The table lists electron affinity and minimum direct gap for 6 films that contain selenium. All values were obtained from PBE+rVV10L calculations in VASP. All structures had previously been relaxed at the PBEsol level.

```
crystal	crystal structure	film	electron affinity (eV)	minimum direct gap (eV)
SnPb5Se6(010)	C2/m	12.9 Å	3.80	0.56
Sn3Te2Se(11-20)	P-3m1	8.7 Å	4.03	0.56
Pb3Te2Se(110)	I4/mmm	9.5 Å	3.78	0.65
Pb2SeS(110)	P4/mmm	12.0 Å	3.35	1.02
BaSe(001)	rock salt	9.9 Å	2.40	1.83
BeSe(110)	zinc blende	5.4 Å	4.34	2.21
```

On average, minimum direct gap is 0.74 eV for the 3 crystals that contain lead and 1.53 eV for the rest. Within this table, minimum direct gap gives little indication of electron affinity.